## Films that contain chromium and their calculated net spin moment per atom, surface energy and mean nearest-neighbour distance

The table below collects the net spin moment per atom, surface energy and mean nearest-neighbour distance of 9 films that contain chromium, all of which were calculated at the PBEsol level with the unnamed code.

\begin{tabular}{lrrrrr}
\hline
crystal & crystal structure & film & net moment per atom (μB) & surface energy (J/m²) & mean nearest-neighbour distance (Å) \\
\hline
CrB2(10-11) & P6/mmm & 7.7 Å & 0.09 & 1.6 & 1.83 \\
TiCrCN(11-20) & R3m & 8.9 Å & 0.10 & 2.6 & 1.91 \\
LuCrO3(100) & Pnma & 5.5 Å & 0.60 & 1.6 & 1.94 \\
ZrCrCN(11-20) & P3m1 & 4.5 Å & 0.13 & 2.0 & 1.99 \\
CrW2MoN4(010) & Cm & 4.2 Å & 0.11 & 2.5 & 2.01 \\
CrCoSi2(001) & P2\_1 & 9.0 Å & 0.43 & 2.5 & 2.30 \\
CsCrCl3(010) & C2/m & 7.1 Å & 0.80 & 0.2 & 2.56 \\
Cr2Te3(11-20) & R-3 & 6.8 Å & 1.20 & 0.6 & 2.62 \\
CrTe(11-20) & NiAs type & 6.1 Å & 1.82 & 0.7 & 2.68 \\
\hline
\end{tabular}

CrB2(10-11) has the smallest mean nearest-neighbour distance in the table, 1.83 Å, whereas that of CrTe(11-20), 2.68 Å, is the largest. Taken together, the entries show the net spin moment per atom growing with the mean nearest-neighbour distance in most cases, so that a larger mean nearest-neighbour distance mostly goes with a larger net spin moment per atom. One pair that goes against it is CrW2MoN4(010) and LuCrO3(100). Although CrW2MoN4(010) has the larger mean nearest-neighbour distance, 2.01 Å compared with 1.94 Å, its net spin moment per atom of 0.11 μB is smaller than the 0.60 μB of LuCrO3(100).